For 14 crystals that contain magnesium, the formation energy and band gap were calculated with r2SCAN using GPAW, and the results are collected in the table below.

```
crystal              formation energy (eV/atom)  band gap (eV)
Mg3ZnO4 (Cmmm)                          -2.6047           4.25
SrMgBr4 (P4/mmm)                        -1.9633           2.68
CaMg2P2 (P-3m1)                         -1.1481           1.79
MgZnCd2S4 (P3m1)                        -1.0568           2.00
Mg2CrMoN4 (P-6m2)                       -0.9048           0.00
MgPt (CsCl type)                        -0.8771           0.00
MgHg7O8 (Cm)                            -0.5933           0.42
BaMg2Ge2 (I4/mmm)                       -0.5412           0.00
LiMgPdSn (P4_222)                       -0.5167           0.00
MgAuP (P4/nmm)                          -0.2683           0.00
MgZn2Si2GeP6 (Cm)                       -0.2506           0.00
MgMn6Ge3Sn3 (P-6m2)                     -0.0356           0.00
MgCd3Ge2 (Pn-3m)                        -0.0176           0.00
Mg2Sc (P6_3/mmc)                         0.0273           0.00
```

The formation energy ranges from -2.6047 eV/atom for Mg3ZnO4 to 0.0273 eV/atom for Mg2Sc. The band gap and the formation energy broadly move in opposite directions. A crystal with a larger band gap will usually have a lower formation energy, though not always. MgHg7O8 and Mg2CrMoN4 go against this tendency. The band gap is larger for MgHg7O8 (0.42 eV) than for Mg2CrMoN4 (0.00 eV), whereas the formation energy of MgHg7O8, -0.5933 eV/atom, is higher than that of Mg2CrMoN4, -0.9048 eV/atom. The 4 crystals that contain germanium have a mean formation energy of -0.2112 eV/atom, compared with -0.9906 eV/atom for the others.